Mean nearest-neighbour distance, formation energy and density for a set of crystals of space group C2/m

We calculate the mean nearest-neighbour distance, formation energy and density of 8 crystals of space group C2/m. We use PBEsol and run the calculations in VASP. The table below shows the results.

| crystal | mean nearest-neighbour distance (Å) | formation energy (eV/atom) | density (g/cm³) |
|---|---|---|---|
| HfMoO5 | 1.8752 | -2.6648 | 6.01 |
| Cr3SnO8 | 1.9022 | -1.8826 | 5.57 |
| Cr2WB3 | 1.9774 | -0.4928 | 9.91 |
| ZrRu3N4 | 2.0979 | -0.1278 | 9.36 |
| LaSc6InN8 | 2.2149 | -1.5956 | 5.36 |
| Hf8C3N3 | 2.2232 | -1.2928 | 13.32 |
| CoPd5 | 2.6819 | 0.0302 | 11.68 |
| Pd2Pt3 | 2.7322 | -0.0324 | 17.92 |

The density of Pd2Pt3 is 17.92 g/cm³. This is the highest value here. The lowest value belongs to LaSc6InN8, at 5.36 g/cm³. The mean nearest-neighbour distance and the density tend to rise together. A larger mean nearest-neighbour distance usually goes with a higher density. An exception is LaSc6InN8 against HfMoO5: LaSc6InN8 has the larger mean nearest-neighbour distance of the two (2.2149 Å against 1.8752 Å), yet its density of 5.36 g/cm³ is lower than that of HfMoO5 (6.01 g/cm³). LaSc6InN8 and Hf8C3N3 match closely in mean nearest-neighbour distance, at 2.2149 Å and 2.2232 Å. In density they differ clearly, with 5.36 g/cm³ and 13.32 g/cm³.